**Density of states near the Fermi level, distance to the site's neighbours and change in volume per atom across point defects in crystals that contain indium, calculated values**

I ran PBEsol calculations in the unnamed plane-wave code for 8 point defects in crystals that contain indium and collected their density of states near the Fermi level, distance to the site's neighbours and change in volume per atom in the table below.

| crystal | crystal structure | defect | DOS within 0.4 eV of the Fermi level (states/eV per atom) | mean distance to neighbours (Å) | change in volume (%) |
|---|---|---|---|---|---|
| In4Co7Au | P2/m | Al-doped, cell of 24 atoms | 1.16 | 2.7024 | -1.845 |
| Ti2In5 | P4/mbm | 25% Zr | 0.64 | 3.0582 | 2.566 |
| La2Al3In | Pmm2 | 4.17% Zn | 0.58 | 2.6791 | -0.052 |
| In2Pt | antifluorite | 12.5% Sn | 0.37 | 2.9645 | 3.260 |
| In4Ag3Sb | Pm | 8.33% Pb | 0.36 | 3.2064 | 2.651 |
| In3Pd2 | P-3m1 | 11.1% Pb | 0.29 | 2.8123 | 2.223 |
| InCu3O2 | R-3m | Ni-doped, cell of 24 atoms | 0.21 | 1.8222 | -2.388 |
| In5As3N2 | R3m | Hg-doped, cell of 30 atoms | 0.16 | 2.5412 | -0.004 |

In2Pt with 12.5% Sn has the largest change in volume per atom in the table, at 3.260 %, and Ni-doped InCu3O2 the smallest change in volume per atom, at -2.388 %. Crystals with a larger distance to the site's neighbours tend to have a larger change in volume per atom as well, though not in every case. An example against the trend: Al-doped In4Co7Au has a larger distance to the site's neighbours than Hg-doped In5As3N2, 2.7024 Å compared with 2.5412 Å, and still a smaller change in volume per atom, -1.845 % compared with -0.004 %.